We run PBEsol calculations in Elk 10.4.9 on 6 crystals with the fluorite structure and collect their band gaps in the table below. The structures we start from come out of an earlier relaxation with PBE, not with the method used here. We don't compute the mean atomic mass. It follows directly from the chemical formula. Compared with measurement, PBEsol usually gives smaller band gaps.

```
crystal	mean atomic mass (u)	band gap (eV)
TiH2	16.6	0.0
TiO2	26.6	1.1
NiSi2	38.3	0.0
ZrO2	41.1	3.3
CdF2	50.1	2.7
HfO2	70.2	3.6
```

TiO2 1.1 eV, ZrO2 3.3 eV, HfO2 3.6 eV: we swap one element for the next one down its group, and the band gap goes up at every step. The table shows a clear tendency. Crystals whose band gap is larger mostly have a mean atomic mass that is higher too. Not every pair follows it. TiO2 has a band gap of 1.1 eV and NiSi2 one of 0.0 eV, but the mean atomic mass of TiO2 is 26.6 u, which is lower than the 38.3 u of NiSi2.